The table lists the density, minimum direct gap and volume per atom of 20 crystals of space group P-4m2, as calculated at the WC level with Quantum ESPRESSO.

| crystal | density (g/cm³) | minimum direct gap (eV) | volume per atom (Å³) |
|---|---|---|---|
| InAlSb2 | 5.045 | 0.494 | 31.71 |
| Cd2TeSe | 5.727 | 0.343 | 31.27 |
| Cd2TeS | 5.432 | 0.371 | 29.38 |
| GaAlSb2 | 4.902 | 0.471 | 28.81 |
| AlInAs2 | 4.796 | 0.667 | 25.24 |
| ZrHfSe4 | 6.973 | 0.273 | 23.24 |
| GaAlAs2 | 4.479 | 0.935 | 22.85 |
| GaAlP2 | 3.245 | 1.528 | 20.29 |
| ZrHfS4 | 5.509 | 0.784 | 19.99 |
| ZrTiS4 | 3.920 | 0.291 | 18.88 |
| GaInN2 | 6.617 | 0.220 | 13.34 |
| LaNbO4 | 6.597 | 2.029 | 12.41 |
| MgZnO2 | 4.267 | 1.865 | 11.84 |
| ZrHfO4 | 8.368 | 4.340 | 11.04 |
| GaAlN2 | 4.723 | 2.700 | 10.96 |
| LuNbO4 | 8.486 | 2.147 | 10.82 |
| ZrTiO4 | 5.384 | 2.446 | 10.44 |
| ScNbO4 | 5.369 | 2.176 | 10.40 |
| NbAlO4 | 5.226 | 2.237 | 9.74 |
| B2PN | 3.205 | 0.327 | 8.63 |

The density ranges from 3.205 g/cm³ for B2PN to 8.486 g/cm³ for LuNbO4. No systematic dependence of the minimum direct gap on the density can be discerned from these data. Averaged over the 3 crystals that contain hafnium, the density is 6.950 g/cm³. For the remaining crystals, the average is 5.142 g/cm³.